Calculated maximum atomic spin moment, gap between filled and empty levels, distance to the site's neighbours and change in volume per atom for lead-doped crystals

Listed here are 6 lead-doped crystals with their maximum atomic spin moment, gap between filled and empty levels, distance to the site's neighbours and change in volume per atom. These are calculated values, obtained with r2SCAN in VASP 6.6.1, not measurements.

```
crystal    crystal structure                      defect  max. spin moment of an atom (μB)  gap between filled and empty levels (eV)  mean distance to neighbours (Å)  change in volume (%)
AlFeBi2O6                 R3  Pb-doped, cell of 40 atoms                               4.1                                      0.00                             2.56                 −0.60
NaInSe2                 R-3m  Pb-doped, cell of 28 atoms                               0.1                                      0.00                             2.92                  1.67
Al4As3P                P-43m  Pb-doped, cell of 32 atoms                               0.1                                      0.00                             2.74                  2.62
BiFeO3                   R3c  Pb-doped, cell of 30 atoms                               4.0                                      0.51                             2.28                  5.66
BN               zinc blende  Pb-doped, cell of 54 atoms                               0.2                                      0.13                             2.00                  6.74
AlPO4                 C222_1  Pb-doped, cell of 24 atoms                               0.2                                      0.72                             2.21                  7.75
```

For the 3 crystals that contain oxygen, the mean gap between filled and empty levels comes to 0.41 eV. The remaining crystals give a mean of 0.04 eV. The change in volume per atom and the gap between filled and empty levels tend to go together here. Where the change in volume per atom is larger, the gap between filled and empty levels is mostly larger as well. Compare Pb-doped BN with Pb-doped BiFeO3: the change in volume per atom of Pb-doped BN is larger (6.74 % against 5.66 %), while its gap between filled and empty levels is smaller (0.13 eV against 0.51 eV). This runs against the tendency.